Below are 11 crystals of four elements. Their density and mean nearest-neighbour distance were calculated with SevenNet-0. The program was SevenNet 0.13.0. Note the difference between the columns. The mean atomic mass follows from the formula, not from the calculations.

| crystal | density (g/cm³) | mean nearest-neighbour distance (Å) | mean atomic mass (u) |
|---|---|---|---|
| Na4AuPd3Pb4 (C222) | 8.4 | 2.9250 | 119.7 |
| BaSrHf2O6 (Amm2) | 7.8 | 2.2482 | 67.8 |
| SrHfSi3O9 (P-6c2) | 4.2 | 1.7401 | 35.3 |
| MgZnHgTe3 (Pm) | 5.6 | 2.7543 | 112.2 |
| Mg2ZnNiO4 (Pm) | 4.0 | 1.9874 | 29.6 |
| La2ScTiO6 (R-3) | 6.0 | 2.1059 | 46.7 |
| GaInAsP (Pmn2_1) | 4.9 | 2.4758 | 72.6 |
| InPbAsSe (R3m) | 5.8 | 2.7517 | 119.0 |
| Al2InBSb4 (R3m) | 4.9 | 2.5685 | 83.3 |
| Ba2ZrHfS6 (P4/mmm) | 4.8 | 2.7201 | 73.7 |
| ScAl2InAs4 (I4/mmm) | 5.1 | 2.7078 | 64.2 |

No crystal in the table has a mean nearest-neighbour distance above that of Na4AuPd3Pb4, which is 2.9250 Å. No crystal has one below that of SrHfSi3O9, which is 1.7401 Å. As a rule, a larger mean nearest-neighbour distance goes with a higher mean atomic mass in this table.

Not every pair follows the trend. For ScAl2InAs4, the mean nearest-neighbour distance is 2.7078 Å and the mean atomic mass is 64.2 u. For GaInAsP, they are 2.4758 Å and 72.6 u. So ScAl2InAs4 has the larger mean nearest-neighbour distance but the lower mean atomic mass. The mean nearest-neighbour distance of InPbAsSe is 2.7517 Å, close to the 2.7201 Å of Ba2ZrHfS6. Yet the mean atomic mass of InPbAsSe is 119.0 u, while that of Ba2ZrHfS6 is 73.7 u.